For 13 crystals that contain cobalt, we calculated the Fermi velocity, density of states near the Fermi level and net spin moment per atom with SCAN, using VASP, and collect the results here. Before these calculations, the crystal structures were relaxed with r2SCAN.

| crystal | mean Fermi velocity (×10⁵ m/s) | DOS within 0.2 eV of the Fermi level (states/eV per atom) | net moment per atom (μB) |
|---|---|---|---|
| CoNiS2 (R-3m) | 2.29 | 0.572 | 0.21 |
| InFeCo2 (Heusler) | 3.43 | 0.762 | 1.38 |
| Co2ReGe (Heusler) | 4.36 | 0.436 | 1.22 |
| CrCo2Ge (Heusler) | 2.95 | 0.448 | 1.00 |
| CoPdPtRu (Pmmm) | 3.92 | 0.821 | 1.21 |
| CoPdPtW (Pmmm) | 2.91 | 0.972 | 0.52 |
| FeCoPdPt (Pmmm) | 5.60 | 0.448 | 1.51 |
| GaFeCo2 (Heusler) | 5.10 | 0.366 | 1.27 |
| CoNiSe2 (R-3m) | 2.25 | 0.595 | 0.20 |
| FeCo2Pb (Heusler) | 8.92 | 0.180 | 1.50 |
| MnCoPdPt (Pmmm) | 5.23 | 0.525 | 1.66 |
| MnCo2Ge (Heusler) | 5.13 | 0.335 | 1.26 |
| ZnFeCo2 (Heusler) | 2.93 | 0.927 | 1.39 |

Of all entries, MnCoPdPt has the largest net spin moment per atom, at 1.66 μB, and CoNiSe2 the smallest, at 0.20 μB. As the Fermi velocity rises, the net spin moment per atom mostly rises too, though not in every case. Co2ReGe runs against this trend: its Fermi velocity is higher than that of ZnFeCo2 (4.36 ×10⁵ m/s against 2.93 ×10⁵ m/s), yet its net spin moment per atom, at 1.22 μB, is smaller than the 1.39 μB of ZnFeCo2. A further case is FeCo2Pb against MnCoPdPt. With 8.92 ×10⁵ m/s, FeCo2Pb has the higher Fermi velocity (against 5.23 ×10⁵ m/s), but its net spin moment per atom is smaller, at 1.50 μB compared with 1.66 μB. For the 5 crystals that contain iron, the mean net spin moment per atom is 1.41 μB, compared with 0.91 μB for all other entries. Compare CoPdPtW and ZnFeCo2. Their Fermi velocities are close, 2.91 ×10⁵ m/s and 2.93 ×10⁵ m/s, yet their net spin moments per atom are 0.52 μB and 1.39 μB.